The following table summarises calculated density, lattice parameter a and lattice parameter b for 9 crystals of space group Pc that contain selenium, obtained with PBE in VASP 6.6.1. The mean atomic mass listed in the table is obtained from the formula, not from the calculations.

| crystal | mean atomic mass (u) | density (g/cm³) | a (Å) | b (Å) |
|---|---|---|---|---|
| ZrHfSe4 | 98 | 6.947 | 6.42 | 6.72 |
| HfWSe4 | 113 | 8.345 | 6.41 | 6.37 |
| MgZnCd2Se4 | 79 | 4.760 | 6.98 | 8.54 |
| Zn3Cd3Te2Se2S2 | 84 | 5.152 | 5.99 | 8.54 |
| ZrWSe4 | 98 | 7.199 | 6.45 | 6.37 |
| Ru2SnSeS2 | 77 | 7.072 | 6.22 | 6.09 |
| ZnCd2HgTe2Se2 | 113 | 5.981 | 7.70 | 8.94 |
| GaAgSeS | 72 | 5.023 | 6.88 | 8.35 |
| HfSnSe4 | 102 | 6.977 | 6.29 | 6.76 |

The lattice parameter b ranges from 6.09 Å for Ru2SnSeS2 to 8.94 Å for ZnCd2HgTe2Se2. The density and the lattice parameter b broadly move in opposite directions. Where the density is higher, the lattice parameter b is usually smaller. Comparing ZnCd2HgTe2Se2 with GaAgSeS shows a departure from the tendency: ZnCd2HgTe2Se2 has the higher density (5.981 g/cm³ versus 5.023 g/cm³) but the larger lattice parameter b (8.94 Å versus 8.35 Å). For the 3 crystals that contain cadmium, the lattice parameter b averages 8.67 Å. The remaining entries average 6.78 Å.